Here we look at 10 crystals of space group P-3m1. For each one, the table gives the mean nearest-neighbour distance and formation energy as calculated with PBEsol using SIESTA.

```
crystal     mean nearest-neighbour distance (Å)  formation energy (eV/atom)
TiNbN2                                   2.1576                      -1.630
HfTa5C6                                  2.2261                      -0.794
Sr2CaO3                                  2.4937                      -3.051
Ba2TiNbS6                                2.6217                      -1.890
Au3Sn2Sb4                                2.9255                       0.054
CaMg2Sb2                                 2.9262                      -0.736
NaLi2LaBi2                               2.9711                      -0.728
SrMg2Bi2                                 3.0418                      -0.635
InTl2Bi3                                 3.2276                       0.036
CaPb2Bi2                                 3.2642                      -0.239
```

One trend stands out: when the formation energy is higher, the mean nearest-neighbour distance is in most cases larger too. Not every pair follows it. Compare Au3Sn2Sb4 and SrMg2Bi2: the formation energy of Au3Sn2Sb4 is 0.054 eV/atom, that of SrMg2Bi2 is -0.635 eV/atom, but for the mean nearest-neighbour distance we find 2.9255 Å for Au3Sn2Sb4 and 3.0418 Å for SrMg2Bi2, so the mean nearest-neighbour distance of Au3Sn2Sb4 is smaller.